**Calculated density, band gap and mean nearest-neighbour distance for crystals that contain magnesium**

Listed below are 8 crystals that contain magnesium together with their density, band gap and mean nearest-neighbour distance. The values come from AM05+U calculations performed in VASP. Unlike the other columns, the mean atomic mass is obtained from the formula rather than from the calculations.

| crystal | structure | density (g/cm³) | mean atomic mass (u) | band gap (eV) | mean nearest-neighbour distance (Å) |
|---|---|---|---|---|---|
| MgMnSe2 | P-4m2 | 3.75 | 59 | 2.48 | 2.573 |
| Mg2Zn2SeS3 | P3m1 | 3.44 | 44 | 2.26 | 2.373 |
| MgHgF3 | cubic perovskite | 7.25 | 56 | 0.00 | 2.172 |
| MgZn3Se2S2 | P3m1 | 4.28 | 55 | 1.96 | 2.365 |
| MgZnO2 | P4/mmm | 5.46 | 30 | 2.45 | 2.096 |
| Mg2ZnO3 | P-3m1 | 4.83 | 27 | 3.62 | 2.099 |
| Mg2ZrTiO6 | P4/mmm | 3.77 | 28 | 0.68 | 2.087 |
| MgMnS2 | P-4m2 | 2.63 | 36 | 3.17 | 2.449 |

Among the crystals listed, MgMnSe2 has the largest mean nearest-neighbour distance, at 2.573 Å, while Mg2ZrTiO6 has the smallest, at 2.087 Å. Taken as a whole, the entries with a higher mean atomic mass also show a larger mean nearest-neighbour distance in most cases. The trend does not hold for MgHgF3 and MgMnS2. Although the mean atomic mass of MgHgF3 is higher (56 u compared with 36 u), its mean nearest-neighbour distance of 2.172 Å is smaller than the 2.449 Å of MgMnS2.